Band gap, volume per atom and formation energy in a set of crystals that contain selenium

In this example we look at 9 crystals that contain selenium. For each of them the table gives the band gap, volume per atom and formation energy, all calculated with WC using GPAW.

| crystal | band gap (eV) | volume per atom (Å³) | formation energy (eV/atom) |
|---|---|---|---|
| Mg2Zn2SeS3 (Amm2) | 2.1 | 21.66 | -1.065 |
| Cd3Te2Se (I4/mmm) | 0.0 | 25.42 | -0.313 |
| Zn2SeS (Pmc2_1) | 1.6 | 20.70 | -0.742 |
| In2CdSe4 (P-42m) | 0.8 | 28.10 | -0.534 |
| Sn3Te2Se (I4/mmm) | 0.0 | 29.42 | -0.323 |
| TaSe4 (P4/mcc) | 0.0 | 22.13 | -0.544 |
| HgPbSe (P4/nmm) | 0.0 | 27.37 | -0.330 |
| In3AgAs2Se2 (P-4m2) | 0.0 | 27.78 | -0.276 |
| BeCd2HgSe4 (Pmm2) | 0.4 | 25.05 | -0.498 |

Of all the crystals listed, Sn3Te2Se has the largest volume per atom (29.42 Å³) and Zn2SeS the smallest (20.70 Å³). There is a clear trend between the formation energy and the volume per atom. On the whole, the crystals with a higher formation energy also show a larger volume per atom. Not every pair follows the trend, however. Cd3Te2Se has a higher formation energy than In2CdSe4, with -0.313 eV/atom compared with -0.534 eV/atom, but its volume per atom of 25.42 Å³ is smaller than the 28.10 Å³ of In2CdSe4. Looking only at the formation energy, we could hardly tell In2CdSe4 (-0.534 eV/atom) from TaSe4 (-0.544 eV/atom). Their volume per atom, on the other hand, is clearly different, with 28.10 Å³ and 22.13 Å³.